The table below lists the calculated formation energy, density and volume per atom of 17 crystals of space group P-3m1. All values were obtained with PBE+D3(BJ) in VASP.

```
crystal	formation energy (eV/atom)	density (g/cm³)	volume per atom (Å³)
Bi2Te	-0.09	9.003	33.54
Zr2Te3Se	-0.87	6.371	27.99
HfSnSe4	-0.85	6.781	25.02
Na2ZnSiSe4	-0.34	3.913	24.15
Hf2TiSe6	-1.25	7.063	22.95
HfTiSe4	-1.21	6.714	22.35
ZrPtSe4	-0.85	7.492	22.24
TaPt2Se2S4	-0.61	8.274	19.12
ZrVS4	-1.23	3.940	18.99
Ti3TaS8	-1.35	4.446	18.09
TiMoS4	-1.12	4.246	17.73
PtMoS4	-0.41	6.609	17.56
Ta4MoS8	-1.08	7.992	17.20
Li2VF6	-2.84	2.202	14.99
Al2GePbO6	-1.94	6.033	11.83
MgAl2SnO6	-2.48	4.317	11.27
GeO2	-1.57	5.159	11.22
```

Among these crystals, Bi2Te has the largest volume per atom (33.54 Å³), while GeO2 has the smallest (11.22 Å³). There is a general tendency for the formation energy to be higher in crystals whose volume per atom is larger. Not every pair follows the rule. For Hf2TiSe6 the volume per atom is 22.95 Å³ and for PtMoS4 it is 17.56 Å³, yet the formation energy of Hf2TiSe6 (−1.25 eV/atom) is lower than that of PtMoS4 (−0.41 eV/atom). Crystals that contain oxygen, of which there are 3, show a mean volume per atom of 11.44 Å³, while the other crystals average 21.57 Å³.